### Outward shift of the neighbours, maximum shift of a host atom and defect formation energy of nitrogen vacancies

Below are 15 nitrogen vacancies with their outward shift of the neighbours, maximum shift of a host atom and defect formation energy. I computed every value in UPET at the PET-OMat-S level.

| crystal | crystal structure | defect | mean outward shift of neighbours (Å) | max. shift of a host atom (Å) | defect formation energy (eV) |
|---|---|---|---|---|---|
| HfTi3N4 | P4/mmm | N vacancy (next to 1 Hf and 5 Ti), cell of 31 atoms | 0.1 | 0.09 | 2.9 |
| ZrHfTiN3 | P3m1 | N vacancy (next to 3 Ti and 3 Zr), cell of 23 atoms | 0.1 | 0.11 | 3.0 |
| Y2ScAlN4 | R-3m | N vacancy (next to 3 Sc and 3 Y), cell of 31 atoms | 0.1 | 0.07 | 3.7 |
| AlInBN3 | Cm | N vacancy (site 5 of 6), cell of 35 atoms | 0.1 | 0.23 | 3.6 |
| ZrHf3N4 | P4/mmm | N vacancy (next to 2 Hf and 4 Zr), cell of 31 atoms | 0.0 | 0.06 | 3.2 |
| TiNb3N4 | P-6m2 | N vacancy (next to 3 Nb and 3 Ti), cell of 31 atoms | 0.0 | 0.05 | 3.8 |
| Si5GeN8 | R-3m | N vacancy (next to 4 Si), cell of 27 atoms | 0.0 | 0.05 | 4.2 |
| Sc4InN5 | C2/m | N vacancy (next to 2 In and 4 Sc), cell of 29 atoms | 0.0 | 0.19 | 2.3 |
| HfNbCrN3 | P3m1 | N vacancy (next to 3 Cr), cell of 23 atoms | 0.0 | 0.13 | 1.2 |
| AlGa2N3 | P3m1 | N vacancy (site 4 of 6), cell of 47 atoms | 0.0 | 0.03 | 4.5 |
| TaNb2N3 | P-62m | N vacancy, cell of 35 atoms | 0.0 | 0.02 | 3.7 |
| InN | I4/mmm | N vacancy, −2.4% biaxial strain in the (001) plane, cell of 31 atoms | 0.0 | 0.08 | 1.7 |
| ScAl2N3 | P3m1 | N vacancy (next to 1 Al and 3 Sc), cell of 23 atoms | 0.0 | 0.03 | 3.7 |
| Si3N4 | P6_3/m | N vacancy (site 1 of 2), cell of 41 atoms | 0.0 | 0.06 | 4.6 |
| Ge3Sn3N8 | R3 | N vacancy (next to 2 Ge and 1 Sn), cell of 27 atoms | -0.1 | 0.33 | 1.1 |

The defect formation energy is highest for the N vacancy in Si3N4, at 4.6 eV, and lowest for the N vacancy in Ge3Sn3N8, at 1.1 eV. Most crystals with a larger maximum shift of a host atom come out with a lower defect formation energy. Compare the N vacancy in AlInBN3 with the N vacancy in InN. With 0.23 Å against 0.08 Å, the N vacancy in AlInBN3 has a larger maximum shift of a host atom, yet its defect formation energy of 3.6 eV is higher than the 1.7 eV of the N vacancy in InN. The N vacancy in Si3N4 is a further exception when compared with the N vacancy in TaNb2N3. Its maximum shift of a host atom of 0.06 Å is larger than the 0.02 Å of the N vacancy in TaNb2N3, and still its defect formation energy of 4.6 eV is higher than the 3.7 eV of the N vacancy in TaNb2N3.

The defects are neutral, and their energies are for atoms exchanged with the pure elements.